**Results for point defects in crystals that contain sulfur: gap between filled and empty levels and maximum atomic spin moment**

This page gives calculated gap between filled and empty levels and maximum atomic spin moment for 10 point defects in crystals that contain sulfur. The calculations were done in GPAW at the PBEsol+D3(BJ) level. All geometries were relaxed with r2SCAN beforehand.

```
crystal     crystal structure                            defect  gap between filled and empty levels (eV)  max. spin moment of an atom (μB)
Mg2BeSeS2                P3m1      Be vacancy, cell of 23 atoms                                      0.04                              0.31
Ga2TeS2                I4_1md        As-doped, cell of 30 atoms                                      0.47                              0.30
Li2In2SeS3                 C2                           16.7% P                                      0.04                              0.28
ZnAlGaS4                  I-4        Bi-doped, cell of 35 atoms                                      0.20                              0.21
MgS                  wurtzite  H interstitial, cell of 37 atoms                                      1.24                              0.19
Ga2Ag2Te3S                 C2        Sb-doped, cell of 32 atoms                                      0.00                              0.17
BPS4                      I-4        Ge-doped, cell of 30 atoms                                      0.10                              0.14
CdCu2GeS4              Pmn2_1        Br-doped, cell of 32 atoms                                      0.00                              0.13
BiAs2S4                    P1        Ge-doped, cell of 28 atoms                                      0.09                              0.12
SnS2                    I-42d        Bi-doped, cell of 30 atoms                                      0.22                              0.12
```

For these crystals, knowing the maximum atomic spin moment tells you little about the gap between filled and empty levels.